This table holds calculated values of the formation energy, mean nearest-neighbour distance, density and density of states near the Fermi level for 11 crystals of space group P4/mmm, obtained with r2SCAN in VASP 6.6.1.

| crystal | formation energy (eV/atom) | mean nearest-neighbour distance (Å) | density (g/cm³) | DOS within 0.2 eV of the Fermi level (states/eV per atom) |
|---|---|---|---|---|
| Ca2ScVO6 | -3.095 | 2.0477 | 3.8 | 0.1 |
| Mn4Al5Co | -0.367 | 2.5725 | 5.3 | 0.5 |
| Al2CoNi | -0.617 | 2.4566 | 6.2 | 0.5 |
| In2AsP | -0.110 | 2.7923 | 6.4 | 0.6 |
| NaBiTe2 | -0.521 | 3.1064 | 6.4 | 0.2 |
| LuAl2InAs4 | -0.494 | 2.7420 | 6.4 | 0.3 |
| BaGa2SnO6 | -1.798 | 2.0677 | 7.0 | 0.3 |
| Ba2HfRuO6 | -2.901 | 2.1961 | 7.9 | 0.2 |
| TaNbP2 | -0.589 | 2.5245 | 8.6 | 0.7 |
| TiNb4Ru5 | -0.363 | 2.7143 | 9.9 | 1.0 |
| AuHg2 | 0.072 | 2.9074 | 13.4 | 0.2 |

The formation energy ranges from -3.095 eV/atom for Ca2ScVO6 to 0.072 eV/atom for AuHg2. The formation energy and the mean nearest-neighbour distance largely go together: a higher formation energy usually comes with a larger mean nearest-neighbour distance. An exception is TiNb4Ru5: its formation energy of -0.363 eV/atom is higher than that of NaBiTe2 (-0.521 eV/atom), while its mean nearest-neighbour distance of 2.7143 Å is smaller than that of NaBiTe2 (3.1064 Å).